These are calculated values, not measured ones: mean nearest-neighbour distance and density for 11 elemental crystals, computed with BEEF-vdW using VASP 6.6.1.

```
crystal  structure  mean nearest-neighbour distance (Å)  density (g/cm³)
Pd        P6_3/mmc                               2.8081             11.2
Pt             fcc                               2.8245             20.3
Ta             bcc                               2.8781             16.4
Ru             hcp                               2.6673             12.1
N              P-1                               1.1109              1.1
Bi            R-3m                               3.1263              8.9
Kr             fcc                               4.1793              2.7
Sn            Fmmm                               3.3366              6.8
Al             hcp                               2.8458              2.7
Al             fcc                               2.8442              2.8
Pd             fcc                               2.8147             11.2
```

For this set, knowing the mean nearest-neighbour distance tells you little about the density. A close match in mean nearest-neighbour distance does not mean a close density. Pt and Pd (fcc) have 2.8245 Å and 2.8147 Å, but 20.3 g/cm³ and 11.2 g/cm³. Kr has the largest mean nearest-neighbour distance in the table at 4.1793 Å, and N the smallest mean nearest-neighbour distance at 1.1109 Å.